Calculated substitution energy and gap between filled and empty levels of point defects in crystals that contain oxygen

Below are 9 point defects in crystals that contain oxygen with their substitution energy and gap between filled and empty levels. We computed them with SOGGA, using VASP.

```
crystal	crystal structure	defect	substitution energy (eV)	gap between filled and empty levels (eV)
CuScO2	P6_3/mmc	Y-doped, cell of 32 atoms	0.27	2.248
Cu2GeO4	I4_1/amd	Si-doped, cell of 28 atoms	-3.01	0.000
Bi2SeO2	I4/mmm	Au-doped, cell of 25 atoms	2.91	0.521
SrTiO3	I4/mcm	As-doped, cell of 40 atoms	6.33	0.000
Zn4GeSnO8	F-43m	Cd-doped, cell of 28 atoms	1.06	0.744
MgMoO4	P2/c	V-doped, cell of 24 atoms	1.24	0.000
GeO2	P4_2/mnm	Au-doped, cell of 24 atoms	6.65	0.000
ZrO2	P2_1/c	Ni-doped, cell of 24 atoms	10.12	0.946
MgO2	Pa-3	Se-doped, cell of 48 atoms	3.15	2.932
```

In this set, the gap between filled and empty levels does not follow the substitution energy in any clear way. We treat the defects as neutral. Atoms are exchanged with the pure elements.